Calculated values: surface energy and ionisation energy of films with (10-10) faces

We calculated the surface energy and ionisation energy of 8 films with (10-10) faces with PBE in CP2K. The table collects the results.

| crystal | crystal structure | film | surface energy (J/m²) | ionisation energy (eV) |
|---|---|---|---|---|
| LaI3(10-10) | P6_3/m | 7.9 Å | -0.001 | 6.35 |
| SiSnC2(10-10) | P6_3mc | 11.6 Å | 1.585 | 5.07 |
| ScAl2Ga3N6(10-10) | P31m | 14.6 Å | 1.865 | 5.89 |
| InP(10-10) | wurtzite | 14.4 Å | 0.519 | 5.29 |
| MgO(10-10) | P6_3/mmc | 18.3 Å | 1.082 | 5.19 |
| AlIn5N6(10-10) | P31m | 5.3 Å | 1.380 | 5.00 |
| ZnS(10-10) | P6_3mc | 13.3 Å | 0.525 | 5.87 |
| SiO2(10-10) | P3_121 | 7.2 Å | 2.364 | 7.51 |

No clear relation between ionisation energy and surface energy appears in these data. The ionisation energy ranges from 5.00 eV for AlIn5N6(10-10) to 7.51 eV for SiO2(10-10).